Formation energy and maximum atomic spin moment for crystals of space group Immm that contain cobalt

For 10 crystals of space group Immm that contain cobalt we ran PBE calculations in VASP 6.6.1. The table shows the resulting formation energy and maximum atomic spin moment. The mean atomic mass in the table is not a calculated result. It follows directly from the formula.

| crystal | mean atomic mass (u) | formation energy (eV/atom) | max. spin moment of an atom (μB) |
|---|---|---|---|
| La3In2Co4Sn2 | 102 | -0.223 | 1.4 |
| YFe4Co2Sn6 | 88 | -0.103 | 2.2 |
| Y12Co5Bi | 87 | -0.282 | 0.2 |
| LaCrCo4 | 71 | 0.109 | 2.0 |
| YCo10Mo2 | 67 | -0.034 | 1.6 |
| YGa6Co6 | 66 | -0.326 | 0.7 |
| Mn3Co4Ge4 | 63 | -0.092 | 3.6 |
| Y5Co4Si6 | 57 | -0.728 | 0.0 |
| Sc6InCo2 | 56 | -0.329 | 0.0 |
| Sc3CoB4 | 30 | -0.334 | 0.0 |

The highest formation energy in the table belongs to LaCrCo4 (0.109 eV/atom). The lowest formation energy belongs to Y5Co4Si6 (-0.728 eV/atom). If you compare pairs of crystals, the one with the higher formation energy mostly also has the larger maximum atomic spin moment. An example that breaks the pattern: LaCrCo4 (formation energy 0.109 eV/atom, maximum atomic spin moment 2.0 μB) and Mn3Co4Ge4 (formation energy -0.092 eV/atom, maximum atomic spin moment 3.6 μB). Although the formation energy of LaCrCo4 is higher, its maximum atomic spin moment is smaller.